# Crystals of four elements: volume per atom, formation energy and maximum zone-centre phonon frequency without LO shift

This data set holds 7 crystals of four elements with their volume per atom, formation energy and maximum zone-centre phonon frequency without LO shift, all calculated with SevenNet-0 using SevenNet.

| crystal | structure | volume per atom (Å³) | formation energy (eV/atom) | max. phonon at Γ, no LO shift (cm⁻¹) |
|---|---|---|---|---|
| Fe2Co3Ni6Pt | Pm | 11.329 | −0.01 | 261.28 |
| PtRuRe2Si2 | Pmn2_1 | 14.129 | −0.27 | 378.93 |
| NaZn2TlF6 | Pmm2 | 14.174 | −2.26 | 437.05 |
| Al7As2P3N2 | Cm | 17.769 | −0.61 | 529.04 |
| ScInCdO4 | R3m | 14.210 | −2.10 | 533.26 |
| Na2Li2I2O | I4/mmm | 22.782 | −1.41 | 552.06 |
| BaHf2SnO6 | I-42m | 14.424 | −2.96 | 778.14 |

BaHf2SnO6 came out with the highest maximum zone-centre phonon frequency without LO shift (778.14 cm⁻¹), while Fe2Co3Ni6Pt had the lowest (261.28 cm⁻¹). A higher maximum zone-centre phonon frequency without LO shift tended to go with a larger volume per atom in this table. Not every pair followed it. ScInCdO4 had a higher maximum zone-centre phonon frequency without LO shift than Al7As2P3N2 (533.26 cm⁻¹ against 529.04 cm⁻¹), but a volume per atom of 14.210 Å³, which was smaller than the 17.769 Å³ of Al7As2P3N2.